# Tabulated change in volume per atom and distance to the site's neighbours of point defects in crystals that contain molybdenum

The following table contains calculated values of the change in volume per atom and distance to the site's neighbours for 11 point defects in crystals that contain molybdenum. The calculations were performed in UPET with PET-OMat-S+D3(BJ).

| crystal | crystal structure | defect | change in volume (%) | mean distance to neighbours (Å) |
|---|---|---|---|---|
| Mo2TeS3 | Cm | P-doped, cell of 24 atoms | -2.16 | 2.4567 |
| W3MoSe4S4 | P-6m2 | 8.33% P | -0.51 | 2.4378 |
| Mo2TeSe2S | P-3m1 | Cl-doped, cell of 36 atoms | -0.42 | 2.4679 |
| MoS2 | R3m | 3.12% As | -0.14 | 2.5598 |
| W2Mo2SeS7 | Cm | Cl-doped, cell of 24 atoms | 0.12 | 2.4701 |
| W3MoS8 | Pmm2 | Nb-doped, cell of 24 atoms | 0.68 | 2.4467 |
| W3MoSe5S3 | P3m1 | Bi-doped, cell of 36 atoms | 1.20 | 2.8682 |
| Mo2Se3S | P-6m2 | 5.56% I | 1.29 | 2.7364 |
| SrMoO4 | I4_1/a | Ba-doped, cell of 48 atoms | 1.89 | 2.7086 |
| W2Mo2Se3S5 | P3m1 | Sb-doped, cell of 36 atoms | 2.21 | 2.6057 |
| WMoSeS3 | P3m1 | 25% Bi | 4.64 | 2.6597 |

The data indicate that change in volume per atom and distance to the site's neighbours tend to increase together. A larger change in volume per atom is mostly accompanied by a larger distance to the site's neighbours. One exception is Sb-doped W2Mo2Se3S5, compared with Bi-doped W3MoSe5S3. Although the change in volume per atom of Sb-doped W2Mo2Se3S5 is larger (2.21 % against 1.20 %), its distance to the site's neighbours (2.6057 Å) is smaller than that of Bi-doped W3MoSe5S3 (2.8682 Å). The comparison of Nb-doped W3MoS8 with Cl-doped Mo2TeSe2S also runs counter to the tendency, since Nb-doped W3MoS8 has a larger change in volume per atom than Cl-doped Mo2TeSe2S, 0.68 % against -0.42 %, but its distance to the site's neighbours of 2.4467 Å is smaller than the 2.4679 Å found for Cl-doped Mo2TeSe2S.